Density and elastic constant C13 across crystals that contain oxygen

Calculated density and elastic constant C13 for 8 crystals that contain oxygen follow. Method: PET-OMAD-S, program: UPET.

| crystal | structure | density (g/cm³) | C13 (GPa) |
|---|---|---|---|
| CdTiO3 | R-3 | 5.899 | 107 |
| InAsO4 | I4_1/a | 6.358 | 107 |
| CrW3O12 | R-3 | 6.563 | −12 |
| CrIn6O12 | R-3 | 6.805 | 116 |
| CaTa2O6 | P-31m | 6.976 | 58 |
| NbVCO | R3m | 7.095 | 167 |
| WMoCO | P3m1 | 10.751 | 249 |
| HfMoCO | P3m1 | 11.268 | 164 |

The table shows a tendency for density to follow elastic constant C13. Crystals with a higher elastic constant C13 mostly have a higher density. The tendency does not hold for CdTiO3 and CrW3O12. Despite a higher elastic constant C13 (107 GPa against −12 GPa), CdTiO3 has a lower density, 5.899 g/cm³ against 6.563 g/cm³. The elastic constant C13 of NbVCO and HfMoCO is almost equal, 167 GPa and 164 GPa. Their density differs clearly: 7.095 g/cm³ against 11.268 g/cm³.